**Crystals of space group Cmmm: formation energy and maximum zone-centre phonon frequency without LO shift**

Below are the formation energy and maximum zone-centre phonon frequency without LO shift of 8 crystals of space group Cmmm. They were calculated with PET-OMat-S. The program was UPET. The column for mean atomic mass needs no calculation. It is taken from the chemical formula.

| crystal | mean atomic mass (u) | formation energy (eV/atom) | max. phonon at Γ, no LO shift (cm⁻¹) |
|---|---|---|---|
| YGa3Ni | 71 | -0.506 | 257.53 |
| V2Se5 | 71 | -0.271 | 242.31 |
| YNiPb3 | 154 | -0.102 | 229.84 |
| NbAl3C4 | 28 | 0.237 | 746.79 |
| TiRuS4 | 46 | -0.657 | 406.18 |
| CoNiPd2 | 83 | 0.051 | 254.06 |
| TaNb3N4 | 64 | -0.912 | 513.47 |
| AgMo | 102 | 0.500 | 197.98 |

As a rule, a higher maximum zone-centre phonon frequency without LO shift goes with a lower mean atomic mass in this table. Compare YNiPb3 with AgMo. The maximum zone-centre phonon frequency without LO shift is higher for YNiPb3 (229.84 cm⁻¹ against 197.98 cm⁻¹). The mean atomic mass is higher for YNiPb3 (154 u against 102 u). This runs against the tendency. Among these crystals, the maximum zone-centre phonon frequency without LO shift is highest for NbAl3C4 (746.79 cm⁻¹). It is lowest for AgMo (197.98 cm⁻¹).